# Layer spacing, mean nearest-neighbour distance and minimum direct gap of sheets that contain selenium

Using the unnamed code at the r2SCAN+rVV10 level, we obtain the layer spacing, mean nearest-neighbour distance and minimum direct gap for 18 sheets that contain selenium. The table below summarizes them.

```json
[
  {"crystal": "Sb4Te4SeS", "form": "2 layers", "layer spacing (Å)": 10.2536, "mean nearest-neighbour distance (Å)": 2.800, "minimum direct gap (eV)": 0.7},
  {"crystal": "BiSb5Te6Se3", "form": "2 layers", "layer spacing (Å)": 10.2017, "mean nearest-neighbour distance (Å)": 2.980, "minimum direct gap (eV)": 0.6},
  {"crystal": "BiSbSe3", "form": "2 layers", "layer spacing (Å)": 9.7385, "mean nearest-neighbour distance (Å)": 2.857, "minimum direct gap (eV)": 0.7},
  {"crystal": "Sn3Se3S", "form": "2 layers", "layer spacing (Å)": 8.8130, "mean nearest-neighbour distance (Å)": 2.650, "minimum direct gap (eV)": 0.4},
  {"crystal": "InSe", "form": "parallel, Se over In", "layer spacing (Å)": 8.4369, "mean nearest-neighbour distance (Å)": 2.643, "minimum direct gap (eV)": 1.5},
  {"crystal": "In2SeS", "form": "2 layers", "layer spacing (Å)": 8.3360, "mean nearest-neighbour distance (Å)": 2.554, "minimum direct gap (eV)": 1.7},
  {"crystal": "GaIn3Se3S", "form": "2 layers", "layer spacing (Å)": 8.2718, "mean nearest-neighbour distance (Å)": 2.521, "minimum direct gap (eV)": 1.6},
  {"crystal": "Ga3SeS2", "form": "2 layers", "layer spacing (Å)": 7.8567, "mean nearest-neighbour distance (Å)": 2.352, "minimum direct gap (eV)": 2.3},
  {"crystal": "In2Se3", "form": "2 layers", "layer spacing (Å)": 7.0939, "mean nearest-neighbour distance (Å)": 2.622, "minimum direct gap (eV)": 1.2},
  {"crystal": "AgBiP2Se6", "form": "2 layers", "layer spacing (Å)": 6.7450, "mean nearest-neighbour distance (Å)": 2.328, "minimum direct gap (eV)": 1.9},
  {"crystal": "MoSe2", "form": "4 layers", "layer spacing (Å)": 6.5700, "mean nearest-neighbour distance (Å)": 2.527, "minimum direct gap (eV)": 1.5},
  {"crystal": "MoSeS", "form": "5 layers", "layer spacing (Å)": 6.3981, "mean nearest-neighbour distance (Å)": 2.442, "minimum direct gap (eV)": 1.4},
  {"crystal": "SnSeS", "form": "3 layers", "layer spacing (Å)": 6.1111, "mean nearest-neighbour distance (Å)": 2.628, "minimum direct gap (eV)": 1.3},
  {"crystal": "Ge2SnSe3S3", "form": "3 layers", "layer spacing (Å)": 6.0903, "mean nearest-neighbour distance (Å)": 2.495, "minimum direct gap (eV)": 0.7},
  {"crystal": "PtSn2Se3S3", "form": "2 layers", "layer spacing (Å)": 5.9409, "mean nearest-neighbour distance (Å)": 2.518, "minimum direct gap (eV)": 1.4},
  {"crystal": "Ag2WSe4", "form": "2 layers", "layer spacing (Å)": 5.2201, "mean nearest-neighbour distance (Å)": 2.437, "minimum direct gap (eV)": 1.5},
  {"crystal": "GaInSe2", "form": "3 layers", "layer spacing (Å)": 4.9504, "mean nearest-neighbour distance (Å)": 2.514, "minimum direct gap (eV)": 2.0},
  {"crystal": "PbSeO3", "form": "3 layers", "layer spacing (Å)": 4.1947, "mean nearest-neighbour distance (Å)": 1.838, "minimum direct gap (eV)": 3.6}
]
```

On the whole, the mean nearest-neighbour distance falls as the minimum direct gap rises, although the trend admits exceptions. Compare InSe with Ge2SnSe3S3. The minimum direct gap of InSe is larger (1.5 eV against 0.7 eV), while its mean nearest-neighbour distance is larger (2.643 Å against 2.495 Å).

The 3 crystals that contain antimony have a mean minimum direct gap of 0.7 eV, the others one of 1.6 eV. For the minimum direct gap, PbSeO3 marks the upper end of the table at 3.6 eV, and Sn3Se3S marks the lower end at 0.4 eV.